We calculated the density and mean nearest-neighbour distance of 18 crystals of three elements with PET-OMAD-S in UPET, and the table collects the results.

```
crystal            density (g/cm³)  mean nearest-neighbour distance (Å)
CaHfN2 (I4_1/amd)              8.1                               2.2076
ZnCu2O4 (I4_1/a)               6.0                               1.8719
Hg4Se3S (P-43m)                8.0                               2.5932
GaAlN2 (Pmn2_1)                4.7                               1.9095
AlCuSe2 (R3m)                  4.8                               2.3652
HfGeO4 (I4_1md)                8.0                               1.9126
ZnAl2S4 (spinel)               3.3                               2.3419
Ta6Si2B (P-62m)               14.1                               2.5367
TiSiGe (P2/c)                  5.6                               2.5350
Sn3SeS2 (Immm)                 5.6                               2.8723
TaCuS3 (Amm2)                  6.6                               2.3189
Zn4BeSe5 (I-4m2)               5.2                               2.3825
Ga4InAs5 (R3m)                 5.4                               2.4673
In6PN5 (P3m1)                  6.5                               2.1886
CdSnTe2 (R-3m)                 7.0                               3.0391
CdHgAs4 (P222_1)               6.8                               2.5309
ZnBeSe2 (R3m)                  4.9                               2.2774
Ta4GeC3 (P-43m)               10.9                               2.1439
```

Knowing the density of a crystal in this table says little about its mean nearest-neighbour distance. The 3 crystals that contain tantalum have a mean density of 10.5 g/cm³, the others one of 6.0 g/cm³. Of all entries, Ta6Si2B has the highest density (14.1 g/cm³) and ZnAl2S4 has the lowest (3.3 g/cm³).